**Crystals of space group P6_3mc that contain selenium, calculated lattice parameter a and band gap**

The following lattice parameter a and band gap values were obtained from VASP calculations with r2SCAN+D3(BJ). The set comprised 12 crystals of space group P6_3mc that contain selenium.

```
crystal,a (Å),band gap (eV)
In2TeSe,4.17,0.58
GaTlTeSe,4.06,0.00
SnTeSe,3.99,0.00
Al2TeSe,3.91,1.25
HfTeSe,3.77,0.32
GaSe,3.75,1.43
AlSe,3.74,1.49
ReTeSe,3.54,0.00
TiSe2,3.54,0.00
TiSeS,3.46,0.00
TaSe2,3.45,0.00
MoTeSe,3.42,0.79
```

The data showed no consistent trend between the band gap and the lattice parameter a. The lattice parameter a was largest for In2TeSe (4.17 Å) and smallest for MoTeSe (3.42 Å). The mean lattice parameter a was 3.84 Å among the 7 crystals that contain tellurium and 3.59 Å among the rest.